**Calculated density of states near the Fermi level and degree of spin polarisation near the Fermi level of crystals that contain chromium**

The table lists the density of states near the Fermi level and degree of spin polarisation near the Fermi level of 16 crystals that contain chromium, calculated with PBEsol in GPAW. The mean atomic mass requires no calculation beyond the formula itself.

| crystal | DOS within 0.2 eV of the Fermi level (states/eV per atom) | degree of spin polarisation (%) | mean atomic mass (u) |
|---|---|---|---|
| KCrF3 (cubic perovskite) | 0.18 | 100 | 29.6 |
| TiCr3O6 (R3) | 0.38 | 100 | 30.0 |
| CrAl2FeCo4 (R-3m) | 0.60 | 94 | 49.7 |
| CrGeTe2 (Pnnm) | 0.28 | 94 | 95.0 |
| CrAgTe2 (P-3m1) | 0.29 | 61 | 103.8 |
| CrCdO2 (P2_1/m) | 0.36 | 61 | 49.1 |
| Cr2AlCuSe6 (R3) | 0.55 | 52 | 66.8 |
| NbCr4N5 (Immm) | 0.68 | 46 | 37.1 |
| CrAl2FeGe2 (P-4m2) | 0.44 | 27 | 51.2 |
| TaCrTe4 (Cmmm) | 0.59 | 23 | 123.9 |
| Cr3Se4 (C2/m) | 0.41 | 17 | 67.4 |
| CrNiP (P-62m) | 0.97 | 17 | 47.2 |
| CrW2As2C (Amm2) | 0.48 | 15 | 96.9 |
| CrW3MoN5 (P3m1) | 0.63 | 13 | 77.0 |
| Cr3NiSb4 (P-3m1) | 0.73 | 8 | 87.7 |
| MnCrSbP (P3m1) | 0.85 | 2 | 64.9 |

Crystals with a higher degree of spin polarisation near the Fermi level mostly have a lower density of states near the Fermi level, though not without exception. The tendency does not hold for CrAl2FeCo4 and Cr3Se4. With 94 % against 17 %, CrAl2FeCo4 leads in degree of spin polarisation near the Fermi level, while its density of states near the Fermi level of 0.60 states/eV per atom is higher than the 0.41 states/eV per atom of Cr3Se4.